Each of the 10 films that contain zinc below appears with its electron affinity and band gap, computed with PBE+D3(BJ) in SIESTA. The crystal structures were relaxed with PBEsol before these calculations.

| crystal | crystal structure | film | electron affinity (eV) | band gap (eV) |
|---|---|---|---|---|
| ZnGa2S4(101) | I-42m | 4.6 Å | 4.0 | 2.12 |
| MgZnO2(11-20) | R3m | 6.5 Å | 3.1 | 2.21 |
| ZnTe(10-10) | wurtzite | 11.1 Å | 3.1 | 2.01 |
| MgZn3S4(100) | Pmn2_1 | 3.8 Å | 2.5 | 3.71 |
| ZnSnO3(001) | C2/m | 17.7 Å | 6.1 | 1.34 |
| ZnCdHg4Se6(010) | Cm | 12.8 Å | 4.7 | 0.79 |
| MgZnSeS(11-20) | R3m | 6.0 Å | 3.1 | 2.78 |
| MgZn2CdO4(010) | Cm | 6.6 Å | 4.2 | 1.60 |
| Mg3ZnSe4(11-20) | R-3m | 3.8 Å | 3.2 | 3.04 |
| ZnSb2O6(001) | P4_2/mnm | 4.7 Å | 5.9 | 0.99 |

Among these crystals, the largest electron affinity belongs to ZnSnO3(001), at 6.1 eV, and the smallest to MgZn3S4(100), at 2.5 eV. There is a tendency for the electron affinity to be smaller where the band gap is larger. For ZnSnO3(001) and ZnCdHg4Se6(010), the tendency is reversed. Although ZnSnO3(001) has the larger band gap (1.34 eV against 0.79 eV), its electron affinity of 6.1 eV is larger than that of ZnCdHg4Se6(010), 4.7 eV. A mean electron affinity of 3.2 eV holds for the 5 crystals that contain magnesium, against 4.8 eV for all others.